## Table of distance to the site's neighbours and change in volume per atom for point defects in crystals that contain aluminium

For 15 point defects in crystals that contain aluminium, the distance to the site's neighbours and change in volume per atom were calculated with PET-OMat-S, using UPET, and are given below.

```
crystal	crystal structure	defect	mean distance to neighbours (Å)	change in volume (%)
Ti4AlSbC2	P-6m2	Sn-doped, cell of 32 atoms	3.06	0.79
Al4Ag	P-6m2	Si-doped, cell of 40 atoms	2.86	-0.26
Al5Ni3	C2/m	Cd-doped, cell of 32 atoms	2.75	1.67
AlAgS2	I-42d	Te-doped, cell of 32 atoms	2.67	2.40
AlInS3	R32	Sn-doped, cell of 30 atoms	2.66	0.58
Al2GaInP4	P-42m	Pb-doped, cell of 32 atoms	2.62	0.69
AlFe3	Cu3Au type	16.7% Pd	2.62	4.09
Al2Pd	antifluorite	6.25% Pt	2.57	0.00
Al3Sb2P	I-4m2	Ge-doped, cell of 30 atoms	2.53	1.14
VMn2Al	Heusler	Ge-doped, cell of 32 atoms	2.51	-0.26
AlInAsP	R3m	Ge-doped, cell of 28 atoms	2.44	-1.62
ZnAl2O4	spinel	Se-doped, cell of 28 atoms	2.17	3.75
Ti3VAl2C2	P3m1	Ta-doped, cell of 32 atoms	2.14	0.35
Al2O3	Pbcn	Sn-doped, cell of 40 atoms	2.12	2.97
AlGaO3	Cm	5.56% N	1.92	0.76
```

In this set of crystals, the distance to the site's neighbours gave no clear indication of the change in volume per atom.